Calculated minimum direct gaps of crystals that contain lead

We calculated the minimum direct gaps of 9 crystals that contain lead with PBE, using SIESTA 5.4.2, and collected the results in this table. Before these calculations, all structures had been relaxed with PBEsol. The mean atomic mass column comes straight from the chemical formula, not from the calculations.

| crystal | structure | minimum direct gap (eV) | mean atomic mass (u) |
|---|---|---|---|
| Si3PbO8 | Immm | 1.850 | 35 |
| Ge3PbO8 | Immm | 0.210 | 46 |
| SrTi2PbO6 | P4/mmm | 1.624 | 49 |
| PbTiO3 | P4mm | 2.358 | 61 |
| La2ZrPbO6 | R32 | 1.773 | 67 |
| BaSrHfPbO6 | F-43m | 2.416 | 71 |
| HfSn2Pb3O9 | Cmmm | 2.688 | 79 |
| HfSnPb2O6 | P4/mmm | 2.452 | 81 |
| HfSnPb2O6 | I4/m | 2.440 | 81 |

On the whole, a larger minimum direct gap goes along with a higher mean atomic mass in this table. Si3PbO8 doesn't follow this tendency: its minimum direct gap is larger than that of SrTi2PbO6 (1.850 eV against 1.624 eV), yet its mean atomic mass is lower (35 u against 49 u).